Values: density and mean nearest-neighbour distance of 9 crystals of space group Cmmm, obtained from PET-OMAD-S calculations run in UPET. Unlike the other columns, the mean atomic mass is fixed by the formula.

| crystal | mean atomic mass (u) | density (g/cm³) | mean nearest-neighbour distance (Å) |
|---|---|---|---|
| SiGeO4 | 27 | 5.3 | 1.808 |
| MoSO | 48 | 5.7 | 2.115 |
| NbW3O8 | 64 | 9.5 | 1.986 |
| Cs6BrCl5 | 88 | 4.3 | 3.529 |
| Hf4C3N | 96 | 13.2 | 2.286 |
| ZrHfSe4 | 98 | 6.4 | 2.614 |
| Ge3SnTe4 | 106 | 6.5 | 2.959 |
| ReMo | 141 | 15.6 | 2.687 |
| Ta5Mo | 167 | 16.1 | 2.772 |

Where the density is higher, the mean atomic mass tends to be higher too. MoSO goes against this: its density is higher than that of Cs6BrCl5 (5.7 g/cm³ against 4.3 g/cm³), yet its mean atomic mass is lower (48 u against 88 u). The lower density of Cs6BrCl5 comes from its larger volume per atom, 34.30 Å³ against 13.99 Å³ for MoSO. This outweighs its heavier atoms.